Computed mean nearest-neighbour distance and density across crystals that contain sodium

We report the mean nearest-neighbour distance and density of 10 crystals that contain sodium, calculated at the MACE-MPA-0 level with MACE 0.3.16. Mean atomic mass is derived from composition, not from the calculations.

| crystal | structure | mean atomic mass (u) | mean nearest-neighbour distance (Å) | density (g/cm³) |
|---|---|---|---|---|
| CsNaAu2 | P4/mmm | 137.5 | 3.1806 | 7.1 |
| NaAg4Bi2 | R-3m | 124.6 | 2.9729 | 8.6 |
| NaTlI2 | P4/mmm | 120.3 | 3.5981 | 5.4 |
| Na3CuI4 | P-43m | 80.0 | 2.8337 | 3.2 |
| KNaTe | Pnma | 63.2 | 3.2791 | 3.1 |
| CsNa3 | P4/mmm | 50.5 | 3.8850 | 1.6 |
| Na4Mg4Sb3P | Cm | 48.8 | 2.7983 | 2.6 |
| NaVS2 | R-3m | 34.5 | 2.5478 | 3.2 |
| NaLiNbSbO6 | R3 | 34.1 | 2.0253 | 4.9 |
| Na2LiC3N3O3 | Cm | 14.9 | 1.4946 | 1.7 |

In general, mean nearest-neighbour distance and mean atomic mass rise together in this set. This does not hold for CsNa3 and NaAg4Bi2: CsNa3 has the larger mean nearest-neighbour distance (3.8850 Å against 2.9729 Å), but its mean atomic mass is lower (50.5 u against 124.6 u). An additional deviation involves NaTlI2 and CsNaAu2. Despite a larger mean nearest-neighbour distance of 3.5981 Å against 3.1806 Å for CsNaAu2, NaTlI2 has a mean atomic mass of 120.3 u, which is lower than the value of 137.5 u for CsNaAu2.